Point defects in crystals that contain aluminium and their change in volume per atom and distance to the site's neighbours

The following table gives the change in volume per atom and distance to the site's neighbours for 9 point defects in crystals that contain aluminium. Every entry is the result of a PBE calculation performed with GPAW.

```
crystal        crystal structure                                             defect  change in volume (%)  mean distance to neighbours (Å)
TiAlGa                     I-4m2                         Sn-doped, cell of 24 atoms                 2.161                            2.864
BaSrAl8                     C2/m                         In-doped, cell of 30 atoms                 1.315                            2.815
Ti3Cr3Al2C4                 P3m1                                           16.7% Nb                 0.972                            2.226
Al3PN2                      P3m1                                           8.33% Cd                 0.743                            2.172
Al2Cu                     I4/mcm                         Zn-doped, cell of 24 atoms                -0.106                            2.948
Nb4AlC3                 P6_3/mmc                                             25% Zn                -0.163                            3.006
BaAlSiH                     P3m1  16.7% P, +0.5% biaxial strain in the (0001) plane                -0.340                            2.536
Al2GaInSb2As2                 Pm     25% S, +1.2% biaxial strain in the (001) plane                -0.745                            2.621
Al3SbAs2                   I-4m2                          S-doped, cell of 30 atoms                -2.610                            2.470
```

I can see no clear relation between distance to the site's neighbours and change in volume per atom in this table. The distance to the site's neighbours ranges from 2.172 Å for Al3PN2 with 8.33% Cd to 3.006 Å for Nb4AlC3 with 25% Zn.